## Computed ionisation energy, minimum direct gap and electron affinity across films that contain sulfur

This table holds calculated ionisation energy, minimum direct gap and electron affinity for 9 films that contain sulfur. The method was PBE, and the program was Quantum ESPRESSO 7.5.

```
crystal         crystal structure                    film  ionisation energy (eV)  minimum direct gap (eV)  electron affinity (eV)
Pb5Se4S(100)                 Immm                   8.7 Å                   4.767                      1.1                     3.6
CdZnS2(11-20)                P3m1                   6.0 Å                   6.116                      2.2                     3.9
GaInS3(010)                    Cm                   7.7 Å                   6.321                      1.9                     4.4
Zn4CdTe4S(100)               Imm2                   8.7 Å                   5.433                      1.7                     3.7
HfPbS3(010)                  Pnma                   7.6 Å                   6.250                      2.0                     4.3
LiScS2(11-20)                R-3m                   5.5 Å                   4.893                      1.0                     3.9
BaCSNCl(010)               P2_1/m                   7.0 Å                   5.537                      3.8                     1.7
CdHgTeS(11-20)                  –  8 Å, Te at the surface                   4.850                      0.7                     4.1
Rb2S(111)            antifluorite                   9.0 Å                   2.882                      1.9                     1.2
```

The electron affinity spans from 1.2 eV for Rb2S(111) to 4.4 eV for GaInS3(010). A larger electron affinity usually goes with a higher ionisation energy in this table. Not all pairs follow the trend. CdHgTeS(11-20) has a larger electron affinity than BaCSNCl(010) (4.1 eV vs. 1.7 eV). Its ionisation energy is lower, though: 4.850 eV vs. 5.537 eV.